# Table of gap between filled and empty levels and distance to the site's neighbours: point defects in crystals that contain phosphorus

For 17 point defects in crystals that contain phosphorus, the gap between filled and empty levels and distance to the site's neighbours given here were computed at the HSE06 level using the unnamed code.

```
crystal	crystal structure	defect	gap between filled and empty levels (eV)	mean distance to neighbours (Å)
MgPSe3	–	Te-doped, sheet, cell of 40 atoms	2.915	2.411
Na3InP2O8	C2/m	Si-doped, cell of 56 atoms	2.022	1.627
SrRuP2O8	C2/m	As-doped, cell of 36 atoms	1.968	1.684
MgGeP2	I-42d	25% Pb	1.779	2.570
CuPN2	I-42d	Pt-doped, cell of 32 atoms	1.593	2.187
GaP	zinc blende	12.5% Bi	1.134	2.575
Ga3B4P7	I-4m2	12.5% Al	1.072	2.300
InP	wurtzite	Re-doped, cell of 36 atoms	0.958	2.322
CdGeP2	I-42d	Se-doped, cell of 32 atoms	0.895	2.509
InHgPSe	R3m	7.69% Ga	0.622	2.426
AlGaPN	Pmn2_1	12.5% Mn	0.441	2.018
MgSnAsP	I2_12_12_1	Te-doped, cell of 32 atoms	0.000	2.831
In7As4P3	R3	Se-doped, cell of 28 atoms	0.000	2.747
Zn3P2	P4_2/nmc	Sb-doped, cell of 40 atoms	0.000	2.673
Cd2Sn2Sb3P	C2	12.5% Bi	0.000	2.977
GaIn4SbP4	R3m	Se-doped, cell of 30 atoms	0.000	2.700
Ga2In5As5P2	R3m	Ge-doped, cell of 42 atoms	0.000	2.551
```

A larger distance to the site's neighbours usually goes with a smaller gap between filled and empty levels in this table. MgGeP2 with 25% Pb and AlGaPN with 12.5% Mn run counter to this tendency. MgGeP2 with 25% Pb has the larger distance to the site's neighbours of the two, 2.570 Å against 2.018 Å, but a larger gap between filled and empty levels, 1.779 eV against 0.441 eV.